## Screening crystals that contain arsenic by density and volume per atom

The table below lists the density and volume per atom of 12 crystals that contain arsenic, calculated with r2SCAN in the unnamed plane-wave code. Keep in mind that the mean atomic mass is taken from the formula and is not an output of the calculations.

```
crystal     structure  density (g/cm³)  mean atomic mass (u)  volume per atom (Å³)
Si3As2          P-3m1            4.212                 46.82                 18.46
B4AsN3             Cm            4.330                 20.02                  7.68
BeAs2C          P-4m2            4.940                 42.72                 14.36
ZnGaAs2         I-42d            5.270                 71.24                 22.45
GaAlAs2          R-3m            5.488                 61.64                 18.65
InAs            I-4m2            5.525                 94.87                 28.52
In3BAs4            Cm            5.590                 81.87                 24.32
La3ScAs4        Pm-3m            5.677                 95.17                 27.84
SrCo2As2       I4/mmm            6.502                 71.07                 18.15
In3As      Cu3Au type            7.023                104.85                 24.79
Lu2AsP           R-3m            8.631                113.96                 21.93
TaAs      zinc blende            8.875                127.94                 23.94
```

In this set, a larger volume per atom generally comes with a higher mean atomic mass, although the relation is not strict. InAs goes against the trend when set beside TaAs. Its volume per atom is larger, 28.52 Å³ against 23.94 Å³, while its mean atomic mass is lower, 94.87 u against 127.94 u.